Here we consider 18 films that contain carbon and report their band gap and ionisation energy, which were calculated at the PBE level with GPAW.

| crystal | crystal structure | film | band gap (eV) | ionisation energy (eV) |
|---|---|---|---|---|
| MgC2(001) | I4/mmm | 5.6 Å | 3.2 | 6.821 |
| BaMgC2O6(11-20) | R-3m | 10.2 Å | 3.9 | 6.422 |
| PbCO3(001) | Pnma | 4.3 Å | 3.3 | 5.786 |
| Si2SeC2O7(010) | – | 8 Å, Se at the surface | 2.3 | 5.590 |
| CsCSN(100) | – | 8 Å, S at the surface | 4.0 | 5.432 |
| SiC(11-20) | wurtzite | 9.3 Å, H-capped | 2.9 | 5.077 |
| Si3GeC4(010) | Cm | 7.1 Å | 0.3 | 4.972 |
| Si2GeC(100) | Pmn2_1 | 3.4 Å | 0.8 | 4.854 |
| TiSiC2(10-10) | P6_3mc | 11.2 Å | 0.5 | 4.825 |
| Si3GeC2(100) | C2 | 10.2 Å | 0.2 | 4.812 |
| Si3Ge5C2(010) | Cm | 7.3 Å | 0.3 | 4.811 |
| SnGeSiC(11-20) | P3m1 | 3.8 Å | 0.7 | 4.735 |
| SiGe2C(11-20) | P3m1 | 7.2 Å | 0.2 | 4.708 |
| In2TeC(11-20) | R3m | 6.0 Å | 0.3 | 4.643 |
| SiGe2C3(010) | Cm | 9.6 Å | 0.2 | 4.618 |
| Al2CS(11-20) | R3m | 8.6 Å | 0.6 | 4.606 |
| MgSnTeC(11-20) | R3m | 7.8 Å | 0.2 | 4.549 |
| Y3C2I(11-20) | P-3m1 | 7.5 Å | 0.5 | 2.883 |

In most cases, a crystal with a larger band gap than another also has a higher ionisation energy. Not every pair follows this pattern. Although Al2CS(11-20) has a larger band gap than Si3GeC2(100), 0.6 eV versus 0.2 eV, its ionisation energy of 4.606 eV is lower than that of Si3GeC2(100), which is 4.812 eV. For the 3 entries that contain oxygen, the mean ionisation energy comes to 5.933 eV. The other entries average 4.823 eV. In terms of ionisation energy, the table spans from Y3C2I(11-20), at 2.883 eV, up to MgC2(001), at 6.821 eV.